# Results for crystals that contain aluminium: densities

Calculated quantities: densities. Set: 14 crystals that contain aluminium. Method: PBE. Program: VASP. Unlike the other quantities, the mean atomic mass requires no calculation of the crystal. It is fixed by the formula.

| crystal | structure | density (g/cm³) | mean atomic mass (u) |
|---|---|---|---|
| LiTi2AlO6 | Pmm2 | 2.81 | 22.57 |
| AlGa4InP6 | P3m1 | 3.86 | 50.54 |
| ScAl3Ga2B2N8 | Cm | 4.15 | 24.94 |
| AlGa3As2P2 | Amm2 | 4.18 | 55.99 |
| YSc3AlN5 | R3m | 4.61 | 32.08 |
| Al3Ga2BSb6 | P3m1 | 4.72 | 80.15 |
| AlGaIn8As4P6 | P1 | 4.72 | 75.04 |
| Al2In2Sb3As | Fmm2 | 4.80 | 90.48 |
| Al3Ga3BiAs5 | P3m1 | 4.81 | 72.81 |
| Ti2AlGa | Cmmm | 5.01 | 48.11 |
| YAlO3 | I4/mcm | 5.29 | 32.78 |
| Al2InN3 | I4/mmm | 5.71 | 35.13 |
| AlGa3In2N6 | Cm | 5.89 | 45.82 |
| Al4Ni2PtRu | R-3m | 8.19 | 65.18 |

In this set of crystals, density shows no clear dependence on mean atomic mass. Of all entries, Al4Ni2PtRu has the highest density, 8.19 g/cm³, and LiTi2AlO6 the lowest, 2.81 g/cm³.